# Computed transverse speed of sound, elastic constant C11 and density of states near the Fermi level of crystals of space group R-3m

Recorded below are the transverse speed of sound, elastic constant C11 and density of states near the Fermi level of 20 crystals of space group R-3m. Every value was calculated with PBEsol using VASP.

| crystal | transverse speed of sound (km/s) | C11 (GPa) | DOS within 0.2 eV of the Fermi level (states/eV per atom) |
|---|---|---|---|
| CdPbTe2 | 1.59 | 75.5 | 0.13 |
| Li3In2 | 2.31 | 84.4 | 0.21 |
| ZnPbSe2 | 1.74 | 90.5 | 0.05 |
| Cd2TeS | 1.95 | 98.5 | 0.25 |
| Li3Al2 | 4.81 | 115.7 | 0.19 |
| Cd2SeS | 2.25 | 119.6 | 0.23 |
| Al2SbP | 2.44 | 120.2 | 0.37 |
| As | 2.55 | 145.5 | 0.42 |
| Sc2Ni3S2 | 3.05 | 175.0 | 0.45 |
| Lu2C | 2.00 | 175.4 | 0.76 |
| Sc2AsS | 3.81 | 178.5 | 0.37 |
| HfNiSi4 | 3.37 | 219.8 | 0.32 |
| Mg2Ni3N | 3.10 | 245.6 | 0.49 |
| V2O3 | 2.99 | 249.0 | 0.42 |
| Hf2Al3Ir | 3.07 | 281.5 | 0.62 |
| NaMoO2 | 3.92 | 329.4 | 0.26 |
| CuPt | 2.37 | 407.5 | 0.42 |
| ZrVN2 | 4.86 | 484.8 | 0.49 |
| VAlC2 | 5.71 | 490.9 | 0.26 |
| TiSiN2 | 6.98 | 650.8 | 0.16 |

The highest transverse speed of sound belongs to TiSiN2 (6.98 km/s) and the lowest to CdPbTe2 (1.59 km/s). The transverse speed of sound and the elastic constant C11 broadly go together: crystals whose transverse speed of sound is higher mostly have a higher elastic constant C11. Li3Al2 and CuPt do not fit the pattern. With 4.81 km/s, Li3Al2 has a higher transverse speed of sound than CuPt with 2.37 km/s, yet the elastic constant C11 of Li3Al2 (115.7 GPa) is lower than that of CuPt (407.5 GPa). Dividing the table by whether the crystals contain nitrogen gives a mean transverse speed of sound of 4.98 km/s for the 3 that do and 2.94 km/s for those that do not.